Below are 13 point defects in crystals that contain copper. Their distance to the site's neighbours and change in volume per atom come from PBE calculations run in GPAW.

\begin{tabular}{lrrrr}
\hline
crystal & crystal structure & defect & mean distance to neighbours (Å) & change in volume (\%) \\
\hline
ScCuSO & Pmm2 & 25\% Zn & 2.17 & 0.9 \\
CuO & P4\_2/mmc & 6.25\% Cl, +1\% biaxial strain in the (001) plane & 2.25 & 2.3 \\
Cu2ZnSnS4 & I-4 & Al-doped, cell of 32 atoms & 2.30 & -1.9 \\
SrCuP & P6\_3/mmc & 25\% Cd & 2.43 & 6.0 \\
NiCu & CsCl type & 25\% Ge & 2.47 & 1.6 \\
LaCu2Ge2 & I4/mmm & 25\% Al & 2.49 & 0.8 \\
Li5CuCl6 & P3m1 & Mg-doped, cell of 36 atoms & 2.51 & 2.8 \\
MgAl2Cu & Cmcm & 25\% Ni & 2.56 & -1.2 \\
LiIn2Cu3 & P-3m1 & 16.7\% Ag & 2.78 & 3.4 \\
CuAu3 & P4/mmm & Pd-doped, +1.5\% biaxial strain in the (001) plane, cell of 32 atoms & 2.85 & -0.6 \\
Cu2Sb & P4/nmm & Bi-doped, cell of 24 atoms & 2.86 & 1.2 \\
Al3Cu2 & P-3m1 & 11.1\% Sn & 2.88 & 5.0 \\
NaCuAs & P6\_3/mmc & Ti-doped, cell of 24 atoms & 2.96 & -7.8 \\
\hline
\end{tabular}

Knowing the change in volume per atom of a crystal in this set says little about its distance to the site's neighbours. The change in volume per atom is largest for SrCuP with 25% Cd (6.0 %) and smallest for Ti-doped NaCuAs (-7.8 %).